The following table holds the mean nearest-neighbour distance and band gap of 16 single layers that contain bromine. All values come from calculations with PBE in GPAW.

```
crystal,mean nearest-neighbour distance (Å),band gap (eV)
Mg4I5Br3,2.810,3.74
SrCa3Cd4Br16,2.850,3.30
SrCdBr4,2.873,3.17
PbIBr,3.147,2.68
CdIBr,2.906,2.56
MgCdHg2Br8,2.770,2.21
MgSnIBr5,2.695,1.65
Sn2BrN2Cl,2.388,0.98
WMoP2Br2,2.504,0.29
WMo3P4Br4,2.505,0.26
Y4C4IBr3,2.200,0.00
Y4C4I3Br,2.238,0.00
Y2C2IBr,2.219,0.00
ZrTiP2Br2,2.520,0.00
AlCuPBr,2.360,0.00
LaZrBr2,2.934,0.00
```

The mean nearest-neighbour distance is largest for PbIBr, at 3.147 Å, and smallest for Y4C4IBr3, at 2.200 Å. Crystals with a larger mean nearest-neighbour distance mostly have a larger band gap as well. A case that does not fit is the comparison of LaZrBr2 (mean nearest-neighbour distance 2.934 Å, band gap 0.00 eV) with MgSnIBr5 (mean nearest-neighbour distance 2.695 Å, band gap 1.65 eV), where the larger mean nearest-neighbour distance is accompanied by a smaller band gap. Close values of the mean nearest-neighbour distance (2.906 Å for CdIBr, 2.934 Å for LaZrBr2) do not bring close values of the band gap, which are 2.56 eV and 0.00 eV.